This table covers 9 films with (010) faces. The columns give work function and density of states near the Fermi level, calculated with r2SCAN using VASP 6.6.1. Structure relaxation was done separately, with PBEsol.

| crystal | crystal structure | film | work function (eV) | DOS within 0.2 eV of the Fermi level (states/eV per atom) |
|---|---|---|---|---|
| NiPtRu2(010) | Cm | 6.6 Å | 4.673 | 1.589 |
| NaO2(010) | Pnnm | 8.3 Å | 5.102 | 1.003 |
| TiAs2(010) | Pnnm | 9.8 Å | 4.790 | 0.671 |
| NbSb2(010) | C2/m | 5.4 Å | 4.440 | 0.631 |
| NiCu2Sn(010) | P2_1/m | 4.3 Å | 4.605 | 0.602 |
| Ti2Ir2Si3Ge(010) | – | 9 Å, Ge at the surface | 4.610 | 0.579 |
| HfTiW2O8(010) | Cmmm | 3.4 Å | 4.786 | 0.515 |
| PdPtSi(010) | Amm2 | 3.7 Å | 4.846 | 0.465 |
| NiCu5(010) | C2/m | 11.3 Å | 4.508 | 0.386 |

Between the work function and the density of states near the Fermi level, this table shows no clear connection.